# Table of surface energy, electron affinity, ionisation energy and mean nearest-neighbour distance for films with (110) faces

The table below lists the surface energy, electron affinity, ionisation energy and mean nearest-neighbour distance of 17 films with (110) faces. All values were calculated with r2SCAN in the unnamed code.

```json
[
  {"crystal": "GaP(110)", "crystal structure": "zinc blende", "film": "5.8 Å", "surface energy (J/m²)": 0.97, "electron affinity (eV)": 5.0, "ionisation energy (eV)": 5.646, "mean nearest-neighbour distance (Å)": 2.335},
  {"crystal": "ZnMoO4(110)", "crystal structure": "P2/c", "film": "7.2 Å", "surface energy (J/m²)": 0.67, "electron affinity (eV)": 5.4, "ionisation energy (eV)": 8.207, "mean nearest-neighbour distance (Å)": 1.804},
  {"crystal": "TiNiGe(110)", "crystal structure": "half-Heusler", "film": "7.9 Å", "surface energy (J/m²)": 2.40, "electron affinity (eV)": 4.1, "ionisation energy (eV)": 4.224, "mean nearest-neighbour distance (Å)": 2.363},
  {"crystal": "Li2VO2F(110)", "crystal structure": "C2/m", "film": "7.9 Å", "surface energy (J/m²)": 1.16, "electron affinity (eV)": 2.6, "ionisation energy (eV)": 3.198, "mean nearest-neighbour distance (Å)": 1.910},
  {"crystal": "GaInP2(110)", "crystal structure": "Pmn2_1", "film": "10.7 Å", "surface energy (J/m²)": 1.07, "electron affinity (eV)": 3.2, "ionisation energy (eV)": 4.809, "mean nearest-neighbour distance (Å)": 2.403},
  {"crystal": "LaBiTe2O(110)", "crystal structure": "P4/nmm", "film": "8.5 Å", "surface energy (J/m²)": 0.43, "electron affinity (eV)": 4.0, "ionisation energy (eV)": 4.542, "mean nearest-neighbour distance (Å)": 2.635},
  {"crystal": "SiO2(110)", "crystal structure": "rutile", "film": "8.9 Å", "surface energy (J/m²)": 1.51, "electron affinity (eV)": 3.6, "ionisation energy (eV)": 8.072, "mean nearest-neighbour distance (Å)": 1.728},
  {"crystal": "LiCl(110)", "crystal structure": "rock salt", "film": "19.7 Å", "surface energy (J/m²)": 0.39, "electron affinity (eV)": 1.1, "ionisation energy (eV)": 7.033, "mean nearest-neighbour distance (Å)": 2.484},
  {"crystal": "Rb2Se(110)", "crystal structure": "antifluorite", "film": "23.0 Å", "surface energy (J/m²)": 0.24, "electron affinity (eV)": 1.5, "ionisation energy (eV)": 3.485, "mean nearest-neighbour distance (Å)": 3.447},
  {"crystal": "GeO2(110)", "crystal structure": "rutile", "film": "12.5 Å", "surface energy (J/m²)": 1.15, "electron affinity (eV)": 6.0, "ionisation energy (eV)": 8.268, "mean nearest-neighbour distance (Å)": 1.839},
  {"crystal": "InAs(110)", "crystal structure": "zinc blende", "film": "19.4 Å", "surface energy (J/m²)": 0.58, "electron affinity (eV)": 4.4, "ionisation energy (eV)": 5.072, "mean nearest-neighbour distance (Å)": 2.633},
  {"crystal": "Mg2V2O7(110)", "crystal structure": "C2/m", "film": "10.1 Å", "surface energy (J/m²)": 0.66, "electron affinity (eV)": 4.6, "ionisation energy (eV)": 7.832, "mean nearest-neighbour distance (Å)": 1.765},
  {"crystal": "AlAgSe2(110)", "crystal structure": "I-42d", "film": "10.7 Å", "surface energy (J/m²)": 0.42, "electron affinity (eV)": 3.9, "ionisation energy (eV)": 6.037, "mean nearest-neighbour distance (Å)": 2.420},
  {"crystal": "MgVO3(110)", "crystal structure": "Cmcm", "film": "4.7 Å", "surface energy (J/m²)": 1.29, "electron affinity (eV)": 3.1, "ionisation energy (eV)": 5.123, "mean nearest-neighbour distance (Å)": 1.735},
  {"crystal": "HfSiO4(110)", "crystal structure": "I4_1/amd", "film": "9.4 Å", "surface energy (J/m²)": 1.51, "electron affinity (eV)": 3.1, "ionisation energy (eV)": 8.217, "mean nearest-neighbour distance (Å)": 1.711},
  {"crystal": "InSb(110)", "crystal structure": "zinc blende", "film": "9.3 Å", "surface energy (J/m²)": 0.43, "electron affinity (eV)": 3.8, "ionisation energy (eV)": 4.785, "mean nearest-neighbour distance (Å)": 2.824},
  {"crystal": "HgTe(110)", "crystal structure": "zinc blende", "film": "9.2 Å", "surface energy (J/m²)": 0.14, "electron affinity (eV)": 4.2, "ionisation energy (eV)": 5.129, "mean nearest-neighbour distance (Å)": 2.768}
]
```

The surface energy and the mean nearest-neighbour distance tend to run in opposite directions here. Where the surface energy is higher, the mean nearest-neighbour distance is mostly smaller. TiNiGe(110) and Mg2V2O7(110) show an exception. The surface energy is higher for TiNiGe(110) (2.40 J/m², against 0.66 J/m² for Mg2V2O7(110)), yet the mean nearest-neighbour distance of TiNiGe(110) is larger: 2.363 Å against 1.765 Å. The highest surface energy in the table belongs to TiNiGe(110) (2.40 J/m²). The lowest surface energy belongs to HgTe(110) (0.14 J/m²).